The following table gives calculated values of the shear modulus, density, elastic constant C13 and mean nearest-neighbour distance for 12 crystals that contain silicon. All calculations were carried out with LDA in the unnamed plane-wave code.

| crystal | structure | shear modulus (GPa) | density (g/cm³) | C13 (GPa) | mean nearest-neighbour distance (Å) |
|---|---|---|---|---|---|
| ScNbSiGeO8 | I-4m2 | 98.7 | 4.827 | 157.18 | 1.74 |
| YNbSiGeO8 | I-4m2 | 92.5 | 5.098 | 145.05 | 1.75 |
| MoSi2 | P6_222 | 162.7 | 6.470 | 134.91 | 2.54 |
| TiCoNiSi6 | I4mm | 82.4 | 4.537 | 134.60 | 2.32 |
| LaNbSi2O8 | I-4m2 | 71.3 | 5.004 | 131.67 | 1.73 |
| TiSiC2 | P3m1 | 77.9 | 3.670 | 115.49 | 1.92 |
| Si2Ge3C | I-4m2 | 66.9 | 4.528 | 68.21 | 2.21 |
| Si2Sn3C | I-4m2 | 42.0 | 5.237 | 57.52 | 2.41 |
| Si3Sn | P-4m2 | 47.7 | 3.702 | 54.86 | 2.42 |
| Si2Pb3C | I-4m2 | 26.6 | 7.642 | 47.58 | 2.49 |
| Mg8SiGe2Sn | I4/mmm | 42.6 | 3.116 | 26.62 | 2.74 |
| SiO2 | P4_12_12 | 38.1 | 2.376 | -10.36 | 1.61 |

Crystals with a higher shear modulus tended to have a higher elastic constant C13 as well. This did not hold for MoSi2 and ScNbSiGeO8. The shear modulus of MoSi2 was higher (162.7 GPa against 98.7 GPa), while its elastic constant C13 was lower (134.91 GPa against 157.18 GPa).

Such calculations left open whether all these crystals could be made. Some of them had never existed except on paper.